Calculations with PBE+D3 in SIESTA 5.4.2 were carried out for 14 crystals of space group P-43m, and the resulting band gap, formation energy and density are collected below.

| crystal | band gap (eV) | formation energy (eV/atom) | density (g/cm³) |
|---|---|---|---|
| Hg4Te3Se | 0.000 | -0.19 | 7.8 |
| GaIn3N4 | 0.000 | -0.22 | 6.5 |
| Ga3InN4 | 0.964 | -0.50 | 6.2 |
| Cd4TeSe3 | 0.615 | -0.48 | 5.7 |
| Zn4TeSe3 | 1.268 | -0.53 | 5.4 |
| AlGa3Sb4 | 0.215 | -0.17 | 5.0 |
| In4SbP3 | 0.000 | -0.17 | 4.9 |
| In3BP4 | 0.522 | -0.11 | 4.5 |
| Al3InSb4 | 0.900 | -0.15 | 4.5 |
| GaIn3P4 | 0.764 | -0.28 | 4.5 |
| Al3InAs4 | 1.344 | -0.44 | 4.2 |
| AlIn3P4 | 1.244 | -0.34 | 4.1 |
| Mg4TeSe3 | 2.346 | -1.17 | 3.4 |
| H4BrN | 4.373 | -0.75 | 2.6 |

A higher formation energy mostly goes with a smaller band gap. The tendency does not hold for Al3InSb4 compared with GaIn3N4. With formation energy values of -0.15 eV/atom and -0.22 eV/atom, their band gaps are 0.900 eV and 0.000 eV, so the band gap of Al3InSb4 is larger. Of the crystals listed, In3BP4 has the highest formation energy, at -0.11 eV/atom, and Mg4TeSe3 the lowest, at -1.17 eV/atom. With PBE+D3, band gaps are usually found to be smaller than measured values.